The table lists the formation energy and lattice parameter a of 9 crystals of space group R3. All values were calculated with RPBE in VASP.

| crystal | formation energy (eV/atom) | a (Å) |
|---|---|---|
| Ni4Si3Sn | -0.21 | 6.59 |
| Ni4PtSi3 | -0.42 | 6.47 |
| TiNi4Si3 | -0.43 | 6.24 |
| FeRuBi2O6 | -0.93 | 5.69 |
| LaFe2BiO6 | -1.69 | 5.67 |
| InFe2BiO6 | -1.15 | 5.52 |
| ScFe2BiO6 | -1.64 | 5.46 |
| AlFe2BiO6 | -1.46 | 5.30 |
| Ti2FeRuO6 | -1.90 | 5.11 |

The table shows a trend. Where the lattice parameter a is larger, the formation energy is mostly higher. LaFe2BiO6 is an exception. Its lattice parameter a is larger than that of AlFe2BiO6 (5.67 Å against 5.30 Å). Yet its formation energy is lower: -1.69 eV/atom against -1.46 eV/atom. The highest formation energy belongs to Ni4Si3Sn (-0.21 eV/atom). The lowest formation energy belongs to Ti2FeRuO6 (-1.90 eV/atom).

These calculations do not show whether all of these crystals can be made. Some exist only on paper.